Films that contain carbon: work function, density of states near the Fermi level and surface energy

For 16 films that contain carbon, the work function, density of states near the Fermi level and surface energy were calculated with r2SCAN, using VASP. The results are given in the following table.

| crystal | crystal structure | film | work function (eV) | DOS within 0.2 eV of the Fermi level (states/eV per atom) | surface energy (J/m²) |
|---|---|---|---|---|---|
| Nb4CN(010) | P2_1/m | 9.3 Å | 3.44 | 0.69 | 2.98 |
| Ta2AlC(10-10) | P6_3/mmc | 10.6 Å | 4.22 | 0.43 | 3.14 |
| Hf3Ti2C5(010) | Immm | 6.8 Å | 4.02 | 0.15 | 1.81 |
| GeC(001) | rock salt | 19.5 Å | 4.61 | 0.36 | 0.78 |
| Ti2WMoC4(010) | C2/m | 7.6 Å | 4.02 | 0.48 | 3.22 |
| TaAlSiC(11-20) | R3m | 7.6 Å | 4.11 | 0.18 | 1.82 |
| WMoC2(11-20) | P-6m2 | 5.8 Å | 4.49 | 0.54 | 3.74 |
| Si6GeC(11-20) | R3m | 7.4 Å | 5.06 | 0.19 | 1.37 |
| Mo2C(10-10) | P-31m | 13.5 Å | 4.39 | 0.69 | 3.11 |
| ZrCoBC(100) | P4/nmm | 10.1 Å | 4.36 | 0.43 | 3.03 |
| NbVCO(11-20) | R3m | 6.1 Å | 3.61 | 0.53 | 2.47 |
| TiNbCN(010) | C2/m | 6.1 Å | 3.63 | 0.43 | 3.05 |
| Y2C(11-20) | R-3m | 7.1 Å | 2.82 | 0.71 | 1.35 |
| ThPt2B2C(100) | I4/mmm | 5.7 Å | 4.28 | 0.53 | 2.13 |
| ScC(001) | rock salt | 18.5 Å | 4.32 | 0.73 | 1.46 |
| Hf3CN2(001) | Immm | 14.5 Å | 2.83 | 0.34 | 2.75 |

The density of states near the Fermi level ranges from 0.15 states/eV per atom for Hf3Ti2C5(010) to 0.73 states/eV per atom for ScC(001). The values of the density of states near the Fermi level and of the surface energy appear unrelated in this table. The density of states near the Fermi level of WMoC2(11-20) is 0.54 states/eV per atom and that of NbVCO(11-20) is 0.53 states/eV per atom, almost equal. Their surface energy, however, differs clearly: 3.74 J/m² against 2.47 J/m².